# Band gap and mean nearest-neighbour distance of sheets that contain tin

Below are 8 sheets that contain tin. For each, band gap and mean nearest-neighbour distance were calculated with r2SCAN+rVV10, using the unnamed plane-wave code.

```
crystal             form  band gap (eV)  mean nearest-neighbour distance (Å)
ZrTiSnTe6   single layer           0.00                                2.837
Ge2SnSe3S3      3 layers           0.27                                2.495
PbSnS2          3 layers           0.31                                2.615
ZrTiSnSe6   single layer           0.50                                2.604
SnSeS           2 layers           1.11                                2.627
HfSn3S8         3 layers           1.16                                2.563
Pt2Sn3S10       2 layers           1.74                                2.466
MgGeSn2O4   single layer           2.71                                2.013
```

Where the band gap is larger, the mean nearest-neighbour distance is mostly smaller. SnSeS and Ge2SnSe3S3 break the trend. The band gap is larger for SnSeS (1.11 eV) than for Ge2SnSe3S3 (0.27 eV). The mean nearest-neighbour distance is larger for SnSeS (2.627 Å) than for Ge2SnSe3S3 (2.495 Å). The mean nearest-neighbour distance is largest for ZrTiSnTe6 (2.837 Å) and smallest for MgGeSn2O4 (2.013 Å).